Each row of the table is one of 8 crystals of space group P-4m2, and the columns give the entropy at 298 K and elastic constant C11. These values were obtained by calculation with PBEsol in VASP.

```
crystal   entropy at 298 K (J/(K·mol of atoms))  C11 (GPa)
Y3GaN4                                    21.75        194
GaBAs2                                    24.75        192
AlBAs2                                    22.52        186
InBAs2                                    29.25        141
Ga3InAs4                                  34.66        119
Al2SbAs                                   30.65        113
AlIn3As4                                  36.26        103
Ga3InSb4                                  40.25         86
```

For entropy at 298 K, the table runs from 21.75 J/(K·mol of atoms) for Y3GaN4 up to 40.25 J/(K·mol of atoms) for Ga3InSb4. A crystal with a higher elastic constant C11 will, more often than not, have a lower entropy at 298 K. The trend breaks for GaBAs2 and AlBAs2: GaBAs2 has a higher elastic constant C11 (192 GPa, against 186 GPa for AlBAs2), but the entropy at 298 K of GaBAs2 is higher, at 24.75 J/(K·mol of atoms) against 22.52 J/(K·mol of atoms). Averaged over the 4 crystals that contain indium, the entropy at 298 K is 35.10 J/(K·mol of atoms), compared with 24.92 J/(K·mol of atoms) for the remaining crystals. In AlBAs2 22.52 J/(K·mol of atoms), GaBAs2 24.75 J/(K·mol of atoms), InBAs2 29.25 J/(K·mol of atoms), a single element is replaced by the next one down its group each time, and the entropy at 298 K goes up with each replacement.